### Calculated transverse speed of sound and Grüneisen parameter for crystals of space group R-3m

With PBEsol in VASP, we calculate the transverse speed of sound and Grüneisen parameter of 12 crystals of space group R-3m and list them below.

```json
[
  {"crystal": "LiRhO2", "transverse speed of sound (km/s)": 2.8, "Grüneisen parameter at 300 K": 1.721},
  {"crystal": "LuOF", "transverse speed of sound (km/s)": 2.7, "Grüneisen parameter at 300 K": 1.923},
  {"crystal": "CdPb3Se4", "transverse speed of sound (km/s)": 1.7, "Grüneisen parameter at 300 K": 2.138},
  {"crystal": "CdGeN2", "transverse speed of sound (km/s)": 3.2, "Grüneisen parameter at 300 K": 2.039},
  {"crystal": "YHf2B6", "transverse speed of sound (km/s)": 5.0, "Grüneisen parameter at 300 K": 1.340},
  {"crystal": "MgHf2B6", "transverse speed of sound (km/s)": 5.0, "Grüneisen parameter at 300 K": 1.316},
  {"crystal": "LiAlO2", "transverse speed of sound (km/s)": 5.7, "Grüneisen parameter at 300 K": 1.471},
  {"crystal": "Ba2BrN", "transverse speed of sound (km/s)": 1.9, "Grüneisen parameter at 300 K": 1.527},
  {"crystal": "Ti2VB6", "transverse speed of sound (km/s)": 7.4, "Grüneisen parameter at 300 K": 1.331},
  {"crystal": "Ca2PCl", "transverse speed of sound (km/s)": 3.1, "Grüneisen parameter at 300 K": 1.675},
  {"crystal": "HfTi2B6", "transverse speed of sound (km/s)": 6.1, "Grüneisen parameter at 300 K": 1.316},
  {"crystal": "Ti2AlB6", "transverse speed of sound (km/s)": 7.3, "Grüneisen parameter at 300 K": 1.405}
]
```

Crystals with a larger Grüneisen parameter mostly have a lower transverse speed of sound. CdGeN2 and Ba2BrN break the tendency. The Grüneisen parameter is larger for CdGeN2 (2.039, against 1.527), while the transverse speed of sound is higher for CdGeN2 (3.2 km/s, against 1.9 km/s). Splitting the table, we find a mean Grüneisen parameter of 1.342 among the 5 crystals that contain boron and 1.785 among the remaining ones.